## Table of calculated effective electron masses for crystals of space group Cm

Calculations with revPBE in SIESTA were carried out for 10 crystals of space group Cm. The table gives the resulting effective electron masses. Mean atomic masses are included for reference. They follow from the formula and are not outputs of the calculations.

```
crystal       electron mass (mₑ)  mean atomic mass (u)
AlGa5As6                    0.02                 68.76
Zn3Cd2Te3Se2                0.08                 96.17
Mg2Zn2TeSe3                 0.14                 67.99
Mg3Cd2Te3Se2                0.15                 83.85
AlGa5N6                     0.18                 38.30
AlGa5P6                     0.18                 46.79
AlInO3                      0.24                 37.96
Al2GaInO6                   0.28                 33.45
AlGaO3                      0.30                 28.94
Sc4AlGaN6                   0.57                 30.05
```

- Across the table, the effective electron mass tends to decrease as the mean atomic mass increases, though not in every case.
- One departure from the trend concerns Zn3Cd2Te3Se2 and AlGa5As6. With a mean atomic mass of 96.17 u, Zn3Cd2Te3Se2 lies above AlGa5As6 at 68.76 u, but its effective electron mass, 0.08 mₑ, is larger than that of AlGa5As6, 0.02 mₑ.
- The mean effective electron mass is 0.12 mₑ for the 3 crystals that contain selenium and 0.25 mₑ for all other crystals in the table.